Below are the maximum zone-centre phonon frequency without LO shift, density and mean nearest-neighbour distance for 10 crystals that contain palladium. I computed every value with SevenNet-l3i5 in SevenNet.

```json
[
  {"crystal": "PdPt2", "structure": "CdI2 type", "max. phonon at Γ, no LO shift (cm⁻¹)": 176.88, "density (g/cm³)": 17.600, "mean nearest-neighbour distance (Å)": 2.805},
  {"crystal": "InPd6BBi", "structure": "P-6", "max. phonon at Γ, no LO shift (cm⁻¹)": 395.58, "density (g/cm³)": 11.146, "mean nearest-neighbour distance (Å)": 2.531},
  {"crystal": "Cr6PdIr", "structure": "P-6m2", "max. phonon at Γ, no LO shift (cm⁻¹)": 298.58, "density (g/cm³)": 10.027, "mean nearest-neighbour distance (Å)": 2.501},
  {"crystal": "PdPtSi2", "structure": "Pmc2_1", "max. phonon at Γ, no LO shift (cm⁻¹)": 360.93, "density (g/cm³)": 9.713, "mean nearest-neighbour distance (Å)": 2.457},
  {"crystal": "FePd", "structure": "P4/mmm", "max. phonon at Γ, no LO shift (cm⁻¹)": 133.97, "density (g/cm³)": 9.693, "mean nearest-neighbour distance (Å)": 2.692},
  {"crystal": "Pd4SiGe", "structure": "Pmc2_1", "max. phonon at Γ, no LO shift (cm⁻¹)": 389.91, "density (g/cm³)": 9.689, "mean nearest-neighbour distance (Å)": 2.458},
  {"crystal": "Co3Pd", "structure": "Imm2", "max. phonon at Γ, no LO shift (cm⁻¹)": 278.09, "density (g/cm³)": 9.554, "mean nearest-neighbour distance (Å)": 2.477},
  {"crystal": "CoNi2Pd3Si3", "structure": "I-4m2", "max. phonon at Γ, no LO shift (cm⁻¹)": 275.53, "density (g/cm³)": 7.442, "mean nearest-neighbour distance (Å)": 2.399},
  {"crystal": "Co3Pd2Si3Ge2", "structure": "Cmmm", "max. phonon at Γ, no LO shift (cm⁻¹)": 464.20, "density (g/cm³)": 7.379, "mean nearest-neighbour distance (Å)": 2.371},
  {"crystal": "Li2Pd3SeO8", "structure": "R-3m", "max. phonon at Γ, no LO shift (cm⁻¹)": 620.90, "density (g/cm³)": 5.305, "mean nearest-neighbour distance (Å)": 1.943}
]
```

Li2Pd3SeO8 has the highest maximum zone-centre phonon frequency without LO shift in the table (620.90 cm⁻¹), and FePd has the lowest maximum zone-centre phonon frequency without LO shift (133.97 cm⁻¹). I see a tendency for the maximum zone-centre phonon frequency without LO shift to be lower where the mean nearest-neighbour distance is larger. I note InPd6BBi as an exception. Against CoNi2Pd3Si3, it has the larger mean nearest-neighbour distance (2.531 Å against 2.399 Å), while its maximum zone-centre phonon frequency without LO shift is higher (395.58 cm⁻¹ against 275.53 cm⁻¹).

Some of these crystals exist only on paper, and nothing in these calculations tells me whether they can be made.